# Table of elastic constant C12, elastic constant C11 and minimum optical phonon frequency for crystals of space group P3m1

The following table contains calculated elastic constant C12, elastic constant C11 and minimum optical phonon frequency for 9 crystals of space group P3m1. The calculations were done with PET-OMat-S in UPET.

```json
[
  {"crystal": "CoCuAg", "C12 (GPa)": 107.79, "C11 (GPa)": 214.33, "min. optical phonon at Γ (cm⁻¹)": 73.45},
  {"crystal": "Zr2TaSiC2", "C12 (GPa)": 104.67, "C11 (GPa)": 321.18, "min. optical phonon at Γ (cm⁻¹)": 56.34},
  {"crystal": "Ta3Ga2Mo3C4", "C12 (GPa)": 119.85, "C11 (GPa)": 355.35, "min. optical phonon at Γ (cm⁻¹)": 50.37},
  {"crystal": "TiTaW", "C12 (GPa)": 147.61, "C11 (GPa)": 132.71, "min. optical phonon at Γ (cm⁻¹)": 48.95},
  {"crystal": "Ga3BSbP3", "C12 (GPa)": 45.15, "C11 (GPa)": 112.38, "min. optical phonon at Γ (cm⁻¹)": 40.42},
  {"crystal": "Be2CdHgSe4", "C12 (GPa)": 35.71, "C11 (GPa)": 74.45, "min. optical phonon at Γ (cm⁻¹)": 28.01},
  {"crystal": "Ga2InBi2P", "C12 (GPa)": 26.51, "C11 (GPa)": 54.18, "min. optical phonon at Γ (cm⁻¹)": 24.96},
  {"crystal": "Ge11Pb5", "C12 (GPa)": 30.47, "C11 (GPa)": 70.72, "min. optical phonon at Γ (cm⁻¹)": 18.09},
  {"crystal": "FeCo3Pt2", "C12 (GPa)": 150.75, "C11 (GPa)": 346.90, "min. optical phonon at Γ (cm⁻¹)": 17.21}
]
```

The elastic constant C12 and the elastic constant C11 mostly rise together in this table: a higher elastic constant C12 usually goes with a higher elastic constant C11. For TiTaW and Zr2TaSiC2, the trend is reversed: TiTaW has the higher elastic constant C12 of the two (147.61 GPa and 104.67 GPa), but the elastic constant C11 of TiTaW (132.71 GPa) is lower than that of Zr2TaSiC2 (321.18 GPa).

The elastic constant C11 ranges from 54.18 GPa for Ga2InBi2P to 355.35 GPa for Ta3Ga2Mo3C4. The mean elastic constant C11 is 269.75 GPa among the 3 crystals that contain tantalum and 145.49 GPa among the others.